The table below lists the band gap, volume per atom and density of states near the Fermi level of 10 crystals that contain aluminium, as calculated with rSCAN in VASP 6.6.1.

| crystal | structure | band gap (eV) | volume per atom (Å³) | DOS within 0.2 eV of the Fermi level (states/eV per atom) |
|---|---|---|---|---|
| Sc3AlC | Pm-3m | 0.000 | 18.3 | 0.13 |
| Nb6AlSb | Pm-3 | 0.000 | 18.1 | 1.33 |
| AlAu | Cmmm | 0.000 | 16.9 | 0.20 |
| Ta2NbAl6 | C222 | 0.000 | 16.7 | 0.63 |
| Al2Ru | antifluorite | 0.000 | 16.5 | 0.39 |
| Al3Pd2 | P-3m1 | 0.000 | 15.9 | 0.22 |
| LiAlAg2 | Heusler | 0.000 | 15.5 | 0.26 |
| LiAl2Pd | Heusler | 0.000 | 13.9 | 0.21 |
| LiAl2Ir | Heusler | 0.000 | 13.5 | 0.37 |
| Al5Ni2Cu | Pm | 0.000 | 13.2 | 0.34 |

No clear relation between the density of states near the Fermi level and the volume per atom was apparent in this table.